Lattice parameter a, bulk modulus and Young's modulus of crystals of space group P4/nmm that contain fluorine

The table below lists 6 crystals of space group P4/nmm that contain fluorine with their lattice parameter a, bulk modulus and Young's modulus, all of them calculated with PET-MAD-S 1.6+D3(BJ) in UPET 0.3.1.

| crystal | a (Å) | bulk modulus (GPa) | Young's modulus (GPa) |
|---|---|---|---|
| BaZnPF | 4.116 | 59.4 | 88 |
| BaSrF4 | 4.211 | 68.1 | 82 |
| BaZnAsF | 4.198 | 53.4 | 79 |
| BaZnSbF | 4.411 | 46.8 | 66 |
| BaLiTeF | 4.458 | 40.0 | 63 |
| BaPbF4 | 4.531 | 30.4 | 41 |

BaPbF4 comes out with the largest lattice parameter a in the table, 4.531 Å, while BaZnPF has the smallest, 4.116 Å. Looking across the table, a higher Young's modulus tends to come with a smaller lattice parameter a. The tendency does not hold for every pair. BaSrF4 has the higher Young's modulus (82 GPa against 79 GPa for BaZnAsF), yet its lattice parameter a of 4.211 Å is larger than that of BaZnAsF, at 4.198 Å.